For 6 crystals with the fluorite structure, we calculated the lattice parameter a and density with EAM, running LAMMPS 22 Jul 2025. Here is what came out. The mean atomic mass needs no calculation, since the formula fixes it.

```
crystal,a (Å),density (g/cm³),mean atomic mass (u)
PtW2,6.1239,16.28,187.59
AlMo2,6.0678,6.51,72.96
CoAg2,5.9659,8.59,91.56
FeCu2,5.6204,6.84,60.98
NiPt2,5.6096,16.89,149.62
CoCu2,5.5449,7.25,62.01
```

The density ranges from 6.51 g/cm³ for AlMo2 up to 16.89 g/cm³ for NiPt2. Where the mean atomic mass is higher, the density is usually higher too. A case that breaks the pattern is PtW2 next to NiPt2. Its mean atomic mass is higher, 187.59 u compared with 149.62 u, and still its density is lower, 16.28 g/cm³ compared with 16.89 g/cm³. The lower density of PtW2 comes entirely from how much space its atoms need. Its volume per atom is 19.139 Å³, against 14.710 Å³ for NiPt2, which outweighs the heavier atoms of PtW2.